The table holds calculated minimum direct gaps. It covers 18 crystals that contain selenium. The method is LDA, and the program is PySCF 2.15.1. The structures used here come from an earlier relaxation with PBEsol. Mean atomic masses were not calculated by the method. They are taken from the formula.

| crystal | structure | mean atomic mass (u) | minimum direct gap (eV) |
|---|---|---|---|
| Pb6Te2Se3S | Pm | 147.28 | 0.3 |
| GePbSeS | Pmn2_1 | 97.72 | 0.3 |
| MgHgTeSe | Pmm2 | 107.87 | 0.3 |
| Pb3TeSeS | I4mm | 143.37 | 0.4 |
| SnPb4Te4Se | R3m | 153.69 | 0.4 |
| Ge3TeSeS | I4mm | 76.09 | 0.4 |
| Cd4Te3Se | P-43m | 113.93 | 0.4 |
| ZnCdSe2 | P3m1 | 83.93 | 0.5 |
| Zn2TeSe | P-4m2 | 84.33 | 0.8 |
| Zn2SeS | R3m | 60.45 | 1.3 |
| BaCuSeF | P4/nmm | 74.71 | 1.4 |
| Zn2SeS | P-4m2 | 60.45 | 1.4 |
| Rb2Se | antifluorite | 83.30 | 1.9 |
| TaCu3Se4 | P-43m | 85.93 | 2.0 |
| MgSe | zinc blende | 51.64 | 2.3 |
| Sr2SeS | P4/mmm | 71.57 | 2.4 |
| Sr4SeS3 | Pm-3m | 65.70 | 2.5 |
| CdSeO3 | Pnma | 47.88 | 3.3 |

Crystals with a larger minimum direct gap mostly have a lower mean atomic mass. TaCu3Se4 and Ge3TeSeS run against this tendency. The minimum direct gap of TaCu3Se4 is larger, at 2.0 eV against 0.4 eV. Yet its mean atomic mass is higher, at 85.93 u against 76.09 u. The 7 crystals that contain tellurium have a mean minimum direct gap of 0.4 eV. The others have a mean of 1.8 eV.